The band gap and effective electron mass of 11 crystals of three elements were calculated with mTASK in VASP 6.6.1 and are gathered in the table that follows. The crystal structures used here had been relaxed beforehand with r2SCAN. The mean atomic mass in the table is not a calculated result but follows directly from the chemical formula.

```
crystal                band gap (eV)  electron mass (mₑ)  mean atomic mass (u)
CoPtCl6 (R-3)                    1.7                1.43                    58
HfRhBi (half-Heusler)            0.6                0.12                   163
Sn4S7O (R3m)                     2.1                0.50                    60
ZrHf3O8 (P-43m)                  6.1                1.15                    63
ZnSiO3 (R3c)                     5.7                0.35                    28
Mg3Hg2S5 (I-4m2)                 2.2                0.40                    63
Al2TeC (I-42d)                   1.6                0.27                    48
CuInS2 (P-4m2)                   0.9                0.17                    61
NaTaO2 (P6_3/mmc)                2.4                1.45                    59
Ca3SiO (Imma)                    1.0                0.18                    33
Zn3BeS4 (P-43m)                  4.9                0.40                    42
```

On the whole, the effective electron mass follows the band gap. Where the band gap is larger, the effective electron mass is usually larger too. Among the crystals that break the pattern are ZnSiO3 and CoPtCl6, where a larger band gap for ZnSiO3 (5.7 eV against 1.7 eV) goes with a smaller effective electron mass (0.35 mₑ against 1.43 mₑ). The largest effective electron mass in the set belongs to NaTaO2 (1.45 mₑ), and the smallest belongs to HfRhBi (0.12 mₑ).